I ran LDA calculations in PySCF on 7 crystals of three elements to get their Fermi velocity and density of states near the Fermi level. The table gives the results. The crystal structures were relaxed beforehand with PBEsol, not with the method used here. The column with mean atomic mass is taken from the formula, not from any calculation.

| crystal | structure | mean atomic mass (u) | mean Fermi velocity (×10⁵ m/s) | DOS within 0.2 eV of the Fermi level (states/eV per atom) |
|---|---|---|---|---|
| NbVN2 | P4/mmm | 43 | 4.863 | 0.7 |
| NbAgP2 | R-3m | 66 | 3.571 | 0.4 |
| AuPdSn2 | P-3m1 | 135 | 9.850 | 0.3 |
| YbGeP2 | P3m1 | 77 | 1.421 | 1.1 |
| GeSn2C | Pmm2 | 81 | 7.697 | 0.3 |
| ScHf2Nb | Pmm2 | 124 | 2.859 | 1.0 |
| Si2GeC | P-4m2 | 35 | 5.059 | 0.2 |

In this set the Fermi velocity is lowest for YbGeP2 (1.421 ×10⁵ m/s) and highest for AuPdSn2 (9.850 ×10⁵ m/s). As a rule, a higher Fermi velocity goes with a lower density of states near the Fermi level in this table. AuPdSn2 does not fit this: its Fermi velocity is higher than that of Si2GeC (9.850 ×10⁵ m/s against 5.059 ×10⁵ m/s), yet its density of states near the Fermi level is higher (0.3 states/eV per atom against 0.2 states/eV per atom).